Using PET-MAD-S 1.6 calculations run in UPET 0.3.1, the surface energy and mean nearest-neighbour distance were determined for 20 films with (111) faces. The results are shown below.

```
crystal     crystal structure    film  surface energy (J/m²)  mean nearest-neighbour distance (Å)
Mg3Bi(111)         Cu3Au type   7.9 Å                  0.492                                 3.21
BaCl2(111)           fluorite   4.2 Å                  0.242                                 3.20
YSn3(111)          Cu3Au type  13.4 Å                  0.453                                 3.15
In(111)                   bcc  10.7 Å                  0.359                                 3.10
CdAu3(111)         Cu3Au type   7.3 Å                  0.766                                 2.95
Ag(111)                   fcc  21.5 Å                  0.916                                 2.90
Cd3Pd(111)         Cu3Au type   7.2 Å                  0.736                                 2.87
Al3Ag(111)         Cu3Au type  14.1 Å                  0.850                                 2.81
LiAl3(111)         Cu3Au type  11.6 Å                  0.835                                 2.80
InPd3(111)         Cu3Au type   6.8 Å                  1.297                                 2.79
Au(111)                   bcc   9.4 Å                  0.987                                 2.73
HfIr3(111)         Cu3Au type   6.9 Å                  2.840                                 2.73
Pt3Rh(111)         Cu3Au type   9.0 Å                  1.796                                 2.72
Ir(111)                   fcc  11.2 Å                  2.470                                 2.68
Rh(111)                   fcc   4.4 Å                  2.444                                 2.61
W(111)                  Pm-3n   8.4 Å                  3.857                                 2.60
Cu3Pt(111)         Cu3Au type   6.5 Å                  1.706                                 2.57
SrF2(111)            fluorite  13.3 Å                  0.451                                 2.49
Fe(111)                   fcc  11.8 Å                  2.871                                 2.33
CoSi2(111)           fluorite  15.3 Å                  1.500                                 2.29
```

The surface energy ranges from 0.242 J/m² for BaCl2(111) to 3.857 J/m² for W(111). On the whole, the surface energy runs against the mean nearest-neighbour distance, with crystals of larger mean nearest-neighbour distance mostly showing a lower surface energy. Comparing InPd3(111) with SrF2(111) shows a departure from the tendency: InPd3(111) has the larger mean nearest-neighbour distance (2.79 Å versus 2.49 Å) but the higher surface energy (1.297 J/m² versus 0.451 J/m²). For W(111) and Cu3Pt(111), the mean nearest-neighbour distance takes almost the same value (2.60 Å and 2.57 Å), whereas the surface energy clearly does not (3.857 J/m² and 1.706 J/m²).